Crystals that contain gold: mean nearest-neighbour distance and density

This table gives calculated values of the mean nearest-neighbour distance and density for 13 crystals that contain gold, obtained with SevenNet-l3i5 in SevenNet 0.13.0. The mean atomic mass follows from the formula of each crystal and therefore does not depend on the calculations.

<table>
<tr><th>crystal</th><th>mean nearest-neighbour distance (Å)</th><th>mean atomic mass (u)</th><th>density (g/cm³)</th></tr>
<tr><td>SrAuSi3 (I4mm)</td><td>2.6721</td><td>73.77</td><td>6.2</td></tr>
<tr><td>Al4Ag3AuO8 (Imm2)</td><td>1.9820</td><td>47.28</td><td>6.8</td></tr>
<tr><td>LiAuSn (P6_3/mmc)</td><td>2.8541</td><td>107.54</td><td>8.9</td></tr>
<tr><td>In3Ni2Au (Cccm)</td><td>2.6890</td><td>109.80</td><td>9.4</td></tr>
<tr><td>CeAuSn (P6_3mc)</td><td>2.9442</td><td>151.93</td><td>9.9</td></tr>
<tr><td>In4Ni7Au (P2/m)</td><td>2.5972</td><td>88.93</td><td>10.1</td></tr>
<tr><td>Mg2ZnAu3 (P-3m1)</td><td>2.8094</td><td>117.48</td><td>11.2</td></tr>
<tr><td>TlAu7O4 (C2/m)</td><td>2.0850</td><td>137.26</td><td>12.0</td></tr>
<tr><td>Au3PtSn2Bi2 (P3m1)</td><td>2.8602</td><td>180.17</td><td>12.2</td></tr>
<tr><td>ScAu2 (cubic Laves)</td><td>2.9124</td><td>146.30</td><td>12.3</td></tr>
<tr><td>Cu5Au5Sn2 (P2)</td><td>2.7522</td><td>128.33</td><td>12.9</td></tr>
<tr><td>AlAu2 (I4/mmm)</td><td>2.7499</td><td>140.31</td><td>13.8</td></tr>
<tr><td>LuZrAu3Pt (Cm)</td><td>2.8553</td><td>175.36</td><td>15.0</td></tr>
</table>

No crystal in the table exceeds the density of LuZrAu3Pt, which is 15.0 g/cm³, and none falls below that of SrAuSi3, which is 6.2 g/cm³. Sorted by mean atomic mass, the crystals fall roughly into the same order by density. A higher mean atomic mass usually comes with a higher density. Compare CeAuSn (mean atomic mass 151.93 u, density 9.9 g/cm³) with Cu5Au5Sn2 (mean atomic mass 128.33 u, density 12.9 g/cm³). The mean atomic mass is higher for CeAuSn, but the density is lower, contrary to the tendency. The atoms of CeAuSn are heavier, yet CeAuSn is less dense than Cu5Au5Sn2. The reason is the volume per atom: 25.433 Å³ for CeAuSn against 16.499 Å³ for Cu5Au5Sn2. Density is mean atomic mass divided by volume per atom, so the extra volume more than offsets the extra mass. The tendency is also broken by Au3PtSn2Bi2 and AlAu2. Although the mean atomic mass of Au3PtSn2Bi2 is higher, at 180.17 u against 140.31 u, its density of 12.2 g/cm³ is lower than the 13.8 g/cm³ of AlAu2. The lower density of Au3PtSn2Bi2 despite its heavier atoms follows from its volume per atom of 24.486 Å³, against 16.911 Å³ for AlAu2. Density equals mean atomic mass divided by volume per atom, and here the volume ratio exceeds the mass ratio.